### Results for crystals of space group Pm that contain silicon: densities of states near the Fermi level

Below are calculated values for 9 crystals of space group Pm that contain silicon. The table gives the densities of states near the Fermi level, computed with PBE in ABINIT 10.8.3. Relaxation of the structures was done earlier, with PBEsol. The mean atomic mass column is not computed. It is fixed by the chemical formula.

```
crystal,DOS within 0.2 eV of the Fermi level (states/eV per atom),mean atomic mass (u)
PdPt3Si2Ge2,0.248,111.6
ZrTa3Si4,0.490,93.3
Pd4PtRuSi3,0.391,89.6
NiPd4PtSi3,0.244,84.9
Pd4Si3Ge,0.245,72.8
Ni2PdPtSi4,0.286,66.4
Ni2PdIrSi4,0.243,66.0
ZrNb3Si4,0.519,60.3
ZrTi3Si4,0.300,43.4
```

The density of states near the Fermi level is highest for ZrNb3Si4 (0.519 states/eV per atom) and lowest for Ni2PdIrSi4 (0.243 states/eV per atom). Across these crystals, the density of states near the Fermi level says little about the mean atomic mass. A similar density of states near the Fermi level does not mean a similar mean atomic mass. PdPt3Si2Ge2 has 0.248 states/eV per atom and Pd4Si3Ge has 0.245 states/eV per atom, but their mean atomic masses are 111.6 u and 72.8 u. Of the crystals in the table, 6 contain palladium. They average 0.276 states/eV per atom in density of states near the Fermi level. The remaining crystals average 0.436 states/eV per atom.

Whether every crystal in this list can be made is not shown by these calculations. Some are known only on paper.